## Calculated mean nearest-neighbour distance, formation energy and density for crystals of space group R3m

For this comparison I took 8 crystals of space group R3m and calculated their mean nearest-neighbour distance, formation energy and density with PBEsol, using VASP 6.6.1. No calculation lies behind the mean atomic mass. The formula fixes it.

```
crystal      mean nearest-neighbour distance (Å)  formation energy (eV/atom)  mean atomic mass (u)  density (g/cm³)
GePbTeS                                    2.846                     -0.2861                 109.9             7.02
NbCu3Te3Se                                 2.487                     -0.3096                  93.2             6.34
MgAlGa3CdS8                                2.436                     -0.8202                  45.0             3.83
V2NiMoSi2                                  2.417                     -0.1454                  52.1             6.33
AlGa3TlP5                                  2.374                     -0.2797                  59.5             4.61
TiWMoC2                                    2.105                     -0.2766                  70.3            10.20
NbSi6Ge2C5                                 2.044                      0.1217                  33.3             4.18
ScBN2                                      1.700                     -0.7934                  20.9             3.54
```

Crystals with a higher density mostly turn out to have a higher mean atomic mass as well. The rule does not hold for V2NiMoSi2 compared with AlGa3TlP5. Its density is higher (6.33 g/cm³ versus 4.61 g/cm³), but its mean atomic mass is lower (52.1 u versus 59.5 u).

I find the comparison between AlGa3TlP5 and V2NiMoSi2 instructive. AlGa3TlP5 has the heavier atoms, but each takes up 21.437 Å³, against 13.664 Å³ in V2NiMoSi2. Since density is the mean atomic mass divided by the volume per atom, that larger volume is what makes AlGa3TlP5 the less dense crystal. For NbCu3Te3Se and V2NiMoSi2, the densities of 6.34 g/cm³ and 6.33 g/cm³ are practically the same, while the mean atomic masses of 93.2 u and 52.1 u differ clearly. TiWMoC2 has the highest density here (10.20 g/cm³), while ScBN2 sits at the other end with 3.54 g/cm³.